**Crystals of space group Pmm2 that contain oxygen, band gaps**

Calculated values of the band gaps follow for 15 crystals of space group Pmm2 that contain oxygen. The method is TPSS, and the program is VASP 6.6.1. The crystal structures had been relaxed with r2SCAN beforehand. Unlike the other columns, the mean atomic mass is fixed by the chemical formula.

| crystal | band gap (eV) | mean atomic mass (u) |
|---|---|---|
| BaZr2PbO6 | 3.487 | 62 |
| ZrSnPb2O6 | 2.761 | 72 |
| HfWO5 | 0.277 | 63 |
| TlW2BiO6 | 0.000 | 88 |
| TlMo2BiO6 | 0.000 | 70 |
| Zr3NbO8 | 0.000 | 41 |
| BaSn2PbO6 | 1.275 | 68 |
| TiSnPb2O6 | 2.328 | 68 |
| Zr3TiO8 | 2.762 | 37 |
| BaHf2PbO6 | 3.662 | 80 |
| Cr2TlBiO6 | 0.000 | 61 |
| BaTi2PbO6 | 2.099 | 54 |
| ZrPbBi2O6 | 1.106 | 81 |
| HfSnPb2O6 | 2.777 | 81 |
| RuPbBi2O6 | 0.000 | 82 |

The band gap does not follow the mean atomic mass in any evident way in this table.